**Computed bulk modulus and formation energy of selected crystals of space group P6_3/mmc that contain platinum**

We calculated the bulk modulus and formation energy of 6 crystals of space group P6_3/mmc that contain platinum with PBEsol in VASP, and the table summarizes the results. No calculation was needed for the mean atomic mass, since it follows from the formula.

```
crystal   bulk modulus (GPa)  formation energy (eV/atom)  mean atomic mass (u)
NbPt3                    284                      -0.676                   170
Nb2Al3Pt                 179                      -0.691                    77
TiAlPt                   175                      -0.932                    90
Ag3Pt                    152                       0.028                   130
Zn3Pt2                   127                      -0.227                   117
Pt2Bi3                   107                      -0.222                   203
```

Ag3Pt has the highest formation energy in the table (0.028 eV/atom), and TiAlPt the lowest (-0.932 eV/atom). Crystals with a higher formation energy mostly have a higher mean atomic mass as well, though this is a tendency and not a strict rule. The trend does not hold for Nb2Al3Pt and TiAlPt. The formation energy is -0.691 eV/atom for Nb2Al3Pt and -0.932 eV/atom for TiAlPt, while the mean atomic mass is 77 u and 90 u respectively, so the mean atomic mass of Nb2Al3Pt is lower.